## Lattice parameter a and formation energy for a set of crystals of space group Fd-3m that contain carbon

Below are the lattice parameter a and formation energy of 10 crystals of space group Fd-3m that contain carbon. They come from PBE calculations in VASP.

```
crystal    a (Å)  formation energy (eV/atom)
Zr3Al2FeC  12.15                       -0.59
Zr3Ni3C    11.80                       -0.52
Ta4Ni2C    11.68                       -0.43
Nb4Ni2C    11.73                       -0.35
Zr4Mn2C    12.41                       -0.26
Mn3W3C     11.12                       -0.07
Fe4Ni2C    10.57                        0.08
Cr3Re3C    11.08                        0.08
Mn4Rh2C    11.17                        0.09
Fe2CuPd3C  11.27                        0.24
```

Fe2CuPd3C has the highest formation energy, 0.24 eV/atom. Zr3Al2FeC has the lowest formation energy, -0.59 eV/atom. A trend links the two properties. When the formation energy is higher, the lattice parameter a is usually smaller.

Compare Fe2CuPd3C with Fe4Ni2C. The formation energy of Fe2CuPd3C is higher, at 0.24 eV/atom against 0.08 eV/atom. But its lattice parameter a is larger, at 11.27 Å against 10.57 Å. Likewise, Zr4Mn2C has a higher formation energy than Zr3Ni3C (-0.26 eV/atom vs. -0.52 eV/atom) but a larger lattice parameter a (12.41 Å vs. 11.80 Å). For the 3 crystals that contain zirconium, the formation energy averages -0.46 eV/atom. The remaining crystals average -0.05 eV/atom.